For 7 iron-doped crystals, the distance to the site's neighbours, maximum atomic spin moment and change in volume per atom given below were calculated at the PBEsol level using VASP.

| crystal | crystal structure | defect | mean distance to neighbours (Å) | max. spin moment of an atom (μB) | change in volume (%) |
|---|---|---|---|---|---|
| InSb | zinc blende | Fe-doped, cell of 32 atoms | 2.5184 | 2.55 | -2.327 |
| Ir | fcc | Fe-doped, cell of 27 atoms | 2.6823 | 2.13 | -0.742 |
| MgZnCd2S4 | P3m1 | Fe-doped, cell of 32 atoms | 2.3503 | 3.27 | -0.259 |
| MnNi6Pt | Fm-3m | Fe-doped, cell of 32 atoms | 2.4966 | 3.46 | -0.199 |
| Mn2Co21B6 | Fm-3m | Fe-doped, cell of 29 atoms | 2.4699 | 2.58 | 0.400 |
| TiTeO | P3m1 | Fe-doped, cell of 27 atoms | 2.2617 | 2.78 | 0.557 |
| NiWO4 | P2/c | Fe-doped, cell of 24 atoms | 2.0271 | 3.73 | 1.019 |

- Crystals with a larger distance to the site's neighbours tend to have a smaller maximum atomic spin moment.
- Fe-doped MnNi6Pt and Fe-doped TiTeO run against this tendency. The distance to the site's neighbours of Fe-doped MnNi6Pt is larger (2.4966 Å against 2.2617 Å), yet its maximum atomic spin moment is larger (3.46 μB against 2.78 μB).
- With distance to the site's neighbours values of 2.5184 Å and 2.4966 Å, Fe-doped InSb and Fe-doped MnNi6Pt are close in this respect. Their maximum atomic spin moment, however, is 2.55 μB and 3.46 μB respectively.
- The largest maximum atomic spin moment in the table belongs to Fe-doped NiWO4 (3.73 μB). The smallest belongs to Fe-doped Ir (2.13 μB).